## Outward shift of the neighbours and defect formation energy of point defects in crystals that contain nitrogen

The table below lists the outward shift of the neighbours and defect formation energy of 14 point defects in crystals that contain nitrogen, all calculated with PET-OMat-S in UPET 0.3.1.

| crystal | crystal structure | defect | mean outward shift of neighbours (Å) | defect formation energy (eV) |
|---|---|---|---|---|
| TaMo3N4 | P-3m1 | Mo-on-Ta antisite, cell of 32 atoms | −0.01 | 0.750 |
| TiNbCN | P4/mmm | Nb vacancy, cell of 31 atoms | 0.00 | 3.792 |
| Al2GaIn3N6 | P3m1 | N vacancy (next to 1 Al and 3 In), cell of 35 atoms | 0.00 | 1.225 |
| TaNb2N3 | Amm2 | N vacancy (next to 2 Nb and 4 Ta), cell of 29 atoms | 0.01 | 3.877 |
| Ta2NbN3 | P-6 | Ta vacancy (3-fold site), cell of 35 atoms | 0.05 | 3.527 |
| Al2Ga2SbN3 | Pm | Ga vacancy (next to 1 N), cell of 31 atoms | 0.06 | 0.690 |
| Hf3CN2 | P-3m1 | C vacancy, cell of 23 atoms | 0.06 | 2.109 |
| ZrHfTiN3 | P3m1 | N vacancy (next to 3 Ti and 3 Zr), cell of 23 atoms | 0.07 | 3.008 |
| AlIn3N4 | Pm | N vacancy (site 1 of 4), cell of 31 atoms | 0.09 | 2.112 |
| Y2ScAlN4 | R-3m | Y vacancy, cell of 31 atoms | 0.12 | 7.809 |
| Sc5InN6 | P2/m | Sc vacancy (site 2 of 3), cell of 23 atoms | 0.12 | 9.161 |
| Sc3Ga2N5 | C2/m | Ga vacancy, cell of 29 atoms | 0.16 | 4.569 |
| Al3InN4 | P3m1 | Al vacancy (site 5 of 6), cell of 47 atoms | 0.32 | 8.704 |
| Hf5GeN8 | Pm | Hf vacancy (site 3 of 5), cell of 27 atoms | 0.37 | 9.256 |

In the outward shift of the neighbours column the two ends are the Hf vacancy in Hf5GeN8 and the Mo-on-Ta antisite in TaMo3N4: the Hf vacancy in Hf5GeN8 has the largest outward shift of the neighbours with 0.37 Å, and the Mo-on-Ta antisite in TaMo3N4 the smallest outward shift of the neighbours with −0.01 Å. A larger outward shift of the neighbours is usually found in the crystals with a higher defect formation energy, although not in every case. The tendency does not hold for the Nb vacancy in TiNbCN and the Ga vacancy in Al2Ga2SbN3. The defect formation energy of the Nb vacancy in TiNbCN is higher, 3.792 eV compared with 0.690 eV, but its outward shift of the neighbours, 0.00 Å, is smaller than that of the Ga vacancy in Al2Ga2SbN3, 0.06 Å. We see the same kind of deviation for the N vacancy in TaNb2N3 relative to the N vacancy in AlIn3N4. Its defect formation energy is higher (3.877 eV, compared with 2.112 eV for the N vacancy in AlIn3N4), and still its outward shift of the neighbours is smaller, at 0.01 Å as opposed to 0.09 Å. For the Sc vacancy in Sc5InN6 the defect formation energy is 9.161 eV, for the Hf vacancy in Hf5GeN8 it is 9.256 eV, almost the same. Their outward shift of the neighbours, on the other hand, is 0.12 Å and 0.37 Å. These are neutral defects. Their energies are taken relative to the pure elements, with which atoms are exchanged.